For 16 crystals that contain oxygen, the band gaps were calculated with revPBE, using FLEUR. The results are collected in the following table. The atomic positions and cells had been relaxed with PBEsol before the present calculations were made. The mean atomic mass listed in the table followed from the formula alone, not from the calculations.

<table>
<tr><th>crystal</th><th>structure</th><th>mean atomic mass (u)</th><th>band gap (eV)</th></tr>
<tr><td>HfO2</td><td>P4_2/mnm</td><td>70.16</td><td>4.123</td></tr>
<tr><td>CdPbO2</td><td>P2_1/m</td><td>87.90</td><td>1.040</td></tr>
<tr><td>NaPbO2</td><td>P4/mmm</td><td>65.55</td><td>0.000</td></tr>
<tr><td>LaFeO3</td><td>R-3c</td><td>48.55</td><td>0.000</td></tr>
<tr><td>HfPbO3</td><td>cubic perovskite</td><td>86.74</td><td>2.535</td></tr>
<tr><td>Mg3Cu2O5</td><td>I4/mmm</td><td>28.00</td><td>0.000</td></tr>
<tr><td>AlBO3</td><td>R-3c</td><td>17.16</td><td>5.999</td></tr>
<tr><td>Sr2RuSnO6</td><td>I4/m</td><td>49.10</td><td>0.000</td></tr>
<tr><td>ZrHfO4</td><td>P4/mmm</td><td>55.62</td><td>3.398</td></tr>
<tr><td>Mg3ZnO4</td><td>Pm-3m</td><td>25.29</td><td>2.383</td></tr>
<tr><td>TiO2</td><td>P4_2/mnm</td><td>26.62</td><td>1.908</td></tr>
<tr><td>Ba2HfTiO6</td><td>P4/mmm</td><td>59.70</td><td>1.923</td></tr>
<tr><td>LiGaCo2O4</td><td>C2/m</td><td>32.32</td><td>0.000</td></tr>
<tr><td>Sr2HfSnO6</td><td>I4/m</td><td>56.84</td><td>4.344</td></tr>
<tr><td>InFe3O6</td><td>R3</td><td>37.83</td><td>0.559</td></tr>
<tr><td>Bi2SO2</td><td>I4/mmm</td><td>96.40</td><td>0.886</td></tr>
</table>

Across these crystals, the band gap did not follow the mean atomic mass in any recognisable way. Averaged over the 5 crystals that contain hafnium, the band gap came to 3.265 eV, against 1.161 eV for the remaining crystals.

These calculations said nothing about whether all the crystals could actually be made, and several existed only on paper.